Calculated band gap, mean nearest-neighbour distance and ionisation energy for films that contain tellurium

For 15 films that contain tellurium, band gap, mean nearest-neighbour distance and ionisation energy were calculated with PBEsol in GPAW 26.7.0, and the table gives the results.

```json
[
  {"crystal": "ZnCdTe2(11-20)", "crystal structure": "P3m1", "film": "4.4 Å", "band gap (eV)": 2.5, "mean nearest-neighbour distance (Å)": 2.60, "ionisation energy (eV)": 5.609},
  {"crystal": "ZnGa2TeS3(101)", "crystal structure": "–", "film": "9 Å, Te at the surface", "band gap (eV)": 1.5, "mean nearest-neighbour distance (Å)": 2.31, "ionisation energy (eV)": 5.452},
  {"crystal": "Hg2TeS(11-20)", "crystal structure": "P3m1", "film": "6.6 Å", "band gap (eV)": 1.2, "mean nearest-neighbour distance (Å)": 2.57, "ionisation energy (eV)": 5.441},
  {"crystal": "Zn2TeSe(11-20)", "crystal structure": "R3m", "film": "8.3 Å", "band gap (eV)": 1.7, "mean nearest-neighbour distance (Å)": 2.45, "ionisation energy (eV)": 5.412},
  {"crystal": "AlAuTe2(11-20)", "crystal structure": "R3m", "film": "8.9 Å", "band gap (eV)": 1.3, "mean nearest-neighbour distance (Å)": 2.60, "ionisation energy (eV)": 5.312},
  {"crystal": "CdTe(10-10)", "crystal structure": "wurtzite", "film": "15.9 Å", "band gap (eV)": 1.1, "mean nearest-neighbour distance (Å)": 2.77, "ionisation energy (eV)": 5.270},
  {"crystal": "Zn2HgTe2Se(11-20)", "crystal structure": "P3m1", "film": "8.6 Å", "band gap (eV)": 1.3, "mean nearest-neighbour distance (Å)": 2.55, "ionisation energy (eV)": 5.229},
  {"crystal": "ZnAlSbTe(11-20)", "crystal structure": "R3m", "film": "6.5 Å", "band gap (eV)": 0.5, "mean nearest-neighbour distance (Å)": 2.61, "ionisation energy (eV)": 5.070},
  {"crystal": "Ca2TeSe(11-20)", "crystal structure": "R3m", "film": "7.1 Å", "band gap (eV)": 2.2, "mean nearest-neighbour distance (Å)": 2.81, "ionisation energy (eV)": 4.930},
  {"crystal": "NaGaTe2(101)", "crystal structure": "I4/mcm", "film": "15.5 Å", "band gap (eV)": 0.7, "mean nearest-neighbour distance (Å)": 2.77, "ionisation energy (eV)": 4.888},
  {"crystal": "HgTe(110)", "crystal structure": "zinc blende", "film": "11.5 Å", "band gap (eV)": 0.4, "mean nearest-neighbour distance (Å)": 2.78, "ionisation energy (eV)": 4.845},
  {"crystal": "GeTe(001)", "crystal structure": "rock salt", "film": "6.4 Å", "band gap (eV)": 0.4, "mean nearest-neighbour distance (Å)": 2.67, "ionisation energy (eV)": 4.705},
  {"crystal": "PbTe(010)", "crystal structure": "NiAs type", "film": "15.5 Å", "band gap (eV)": 0.2, "mean nearest-neighbour distance (Å)": 3.12, "ionisation energy (eV)": 4.554},
  {"crystal": "Ge2SnTe3(010)", "crystal structure": "Cm", "film": "8.5 Å", "band gap (eV)": 0.5, "mean nearest-neighbour distance (Å)": 2.80, "ionisation energy (eV)": 4.538},
  {"crystal": "LiAuTe4(010)", "crystal structure": "P2/c", "film": "13.1 Å", "band gap (eV)": 0.5, "mean nearest-neighbour distance (Å)": 2.68, "ionisation energy (eV)": 4.216}
]
```

Broadly, mean nearest-neighbour distance falls as ionisation energy rises. Ca2TeSe(11-20) and LiAuTe4(010) go against this tendency. The ionisation energy of Ca2TeSe(11-20) is 4.930 eV and that of LiAuTe4(010) is 4.216 eV, but the mean nearest-neighbour distance of Ca2TeSe(11-20), 2.81 Å, is larger than that of LiAuTe4(010), 2.68 Å.